This entry covers 10 crystals that contain selenium. Their band gaps were calculated with PBEsol, using FLEUR MaX-R8.1. The geometries used here come from an earlier relaxation with r2SCAN. The mean atomic mass needs no calculation. The formula fixes it.

```
crystal       structure  mean atomic mass (u)  band gap (eV)
MgBeSe2           P-4m2                  47.8           2.70
ZnCu2SnSe2S2       Fmm2                  66.7           0.00
CdCu2SiSe4        I-42m                  72.9           0.30
TeSe3            P4/mmm                  91.1           0.00
Ge2PbSe3           Immm                  98.2           0.00
Bi2SeO2          I4/mmm                 105.8           0.37
CsLuSe2            R-3m                 116.5           1.69
Hg5TeSeS3           R3m                 130.6           0.00
CdPbTeSe           P3m1                 131.5           0.69
Pb3TeSe2           Immm                 151.2           0.32
```

These data show no clear trend of mean atomic mass with band gap.